**Point defects in crystals that contain zinc: change in volume per atom and substitution energy**

Here we collect calculated change in volume per atom and substitution energy for 7 point defects in crystals that contain zinc. The calculations used PBE and were run in SIESTA.

\begin{tabular}{lrrrr}
\hline
crystal & crystal structure & defect & change in volume (\%) & substitution energy (eV) \\
\hline
Zn3P2S8 & P-4n2 & Li-doped, cell of 26 atoms & 0.805 & 0.0 \\
ZrZn2 & cubic Laves & Ti-doped, cell of 24 atoms & -1.236 & 0.3 \\
ZnTe & zinc blende & Cl-doped, cell of 32 atoms & 0.150 & 0.6 \\
ZnGa2S4 & I-4 & Si-doped, cell of 35 atoms & 0.719 & 2.1 \\
ZnCd3Se4 & P-43m & Au-doped, cell of 32 atoms & 0.855 & 2.6 \\
LiZn3SbO6 & R-3c & Cd-doped, cell of 44 atoms & 2.800 & 3.2 \\
LiZnN & half-Heusler & Cd-doped, cell of 48 atoms & 4.283 & 3.9 \\
\hline
\end{tabular}

Crystals with a larger change in volume per atom mostly have a higher substitution energy as well, though this is a tendency and not a strict rule. Li-doped Zn3P2S8 and Cl-doped ZnTe go against this trend. Li-doped Zn3P2S8 has the larger change in volume per atom of the two (0.805 % against 0.150 %), yet its substitution energy (0.0 eV) is lower than that of Cl-doped ZnTe (0.6 eV). The substitution energy ranges from 0.0 eV for Li-doped Zn3P2S8 to 3.9 eV for Cd-doped LiZnN. Each defect is neutral, and its energy is taken relative to the pure elements with which atoms are exchanged.